The values in the table are the defect formation energy, maximum gap near the Fermi level and maximum shift of a host atom of 7 titanium vacancies, each calculated with r2SCAN in the unnamed code.

| crystal | crystal structure | defect | defect formation energy (eV) | max. gap near the Fermi level (eV) | max. shift of a host atom (Å) |
|---|---|---|---|---|---|
| HfTiSe4 | Pc | Ti vacancy, cell of 23 atoms | 5.17 | 0.38 | 0.825 |
| Y2Ti2O7 | Fd-3m | Ti vacancy, cell of 43 atoms | 16.07 | 1.80 | 0.305 |
| HfTi3O8 | Immm | Ti vacancy (site 1 of 2), cell of 35 atoms | 14.92 | 2.03 | 0.585 |
| Ti2AlNi2P | R3m | Ti vacancy (10-fold site), cell of 23 atoms | 4.13 | 0.37 | 0.329 |
| Sr2HfTiO6 | I4/m | Ti vacancy, cell of 39 atoms | 17.22 | 2.26 | 0.139 |
| ZrHf2TiO8 | I-4 | Ti vacancy, cell of 47 atoms | 15.62 | 2.21 | 0.165 |
| TiPtGe | R3m | Ti vacancy, −0.5% biaxial strain in the (111) plane, cell of 23 atoms | 4.47 | 0.61 | 0.043 |

The largest maximum gap near the Fermi level belonged to the Ti vacancy in Sr2HfTiO6 (2.26 eV), the smallest to the Ti vacancy in Ti2AlNi2P (0.37 eV). Crystals with a higher defect formation energy mostly had a larger maximum gap near the Fermi level as well. Not every pair followed this tendency. The Ti vacancy in HfTiSe4 had the higher defect formation energy (5.17 eV against 4.47 eV for the Ti vacancy in TiPtGe), yet its maximum gap near the Fermi level was smaller: 0.38 eV against 0.61 eV. For the 4 crystals that contain oxygen, the average maximum gap near the Fermi level was 2.07 eV. The remaining crystals averaged 0.45 eV. The defects were neutral, and their energies referred to atoms exchanged with the pure elements.